Density and volume per atom of crystals of space group R-3m

This memo covers 10 crystals of space group R-3m. Their density and volume per atom come from PBE calculations run in VASP 6.6.1 and are given in the table that follows. The mean atomic mass follows from the formula, so it does not depend on the method used.

```
crystal,density (g/cm³),mean atomic mass (u),volume per atom (Å³)
Al4H,1.68,21.79,21.53
Mg5SiN2,2.04,22.20,18.05
K2IBr,2.82,71.25,41.93
Mg2NCl,2.85,24.52,14.27
Al3O4,3.13,20.71,10.99
Si3As,3.90,39.79,16.94
MoCl,5.75,65.70,18.98
BiSb4,6.16,139.20,37.51
In3Mo3Te,8.36,108.56,21.55
PbO2,8.88,79.73,14.91
```

In most rows, a higher density is paired with a higher mean atomic mass. Treat this as a tendency, not a rule. When Al3O4 and Mg5SiN2 are compared, the tendency is reversed: Al3O4 has the higher density, 3.13 g/cm³ against 2.04 g/cm³, yet its mean atomic mass is lower, 20.71 u against 22.20 u. Mg5SiN2 has heavier atoms than Al3O4, yet it is less dense. This follows from the volume per atom, 18.05 Å³ for Mg5SiN2 against 10.99 Å³ for Al3O4, because density is mean atomic mass divided by volume per atom. The density spans a range from 1.68 g/cm³ for Al4H up to 8.88 g/cm³ for PbO2.